The table lists the band gaps of 6 crystals that contain sodium, which we calculate with optB86b-vdW in VASP. We relax the crystal structures with PBE+D3(BJ) before these calculations. The mean atomic mass does not come from the calculations: it follows from the formula.

| crystal | band gap (eV) | mean atomic mass (u) |
|---|---|---|
| RbNaCl2O8 (R3m) | 4.42 | 25.61 |
| RbNaBr2O8 (R3m) | 2.14 | 33.02 |
| RbNaI2O8 (R3m) | 2.34 | 40.85 |
| NaTiWO4 (P3m1) | 0.00 | 45.53 |
| NaNbSb2O6 (P4mm) | 0.65 | 45.54 |
| NaGeI3 (P2_1/m) | 1.79 | 95.26 |

In most cases, a higher mean atomic mass goes with a smaller band gap. The tendency does not hold for NaGeI3 and NaTiWO4. Although NaGeI3 has the higher mean atomic mass of the two, 95.26 u against 45.53 u, its band gap of 1.79 eV is larger than the 0.00 eV of NaTiWO4. The series RbNaCl2O8 4.42 eV, RbNaBr2O8 2.14 eV, RbNaI2O8 2.34 eV replaces one element by the next one down the group, and the band gap does not move steadily in one direction.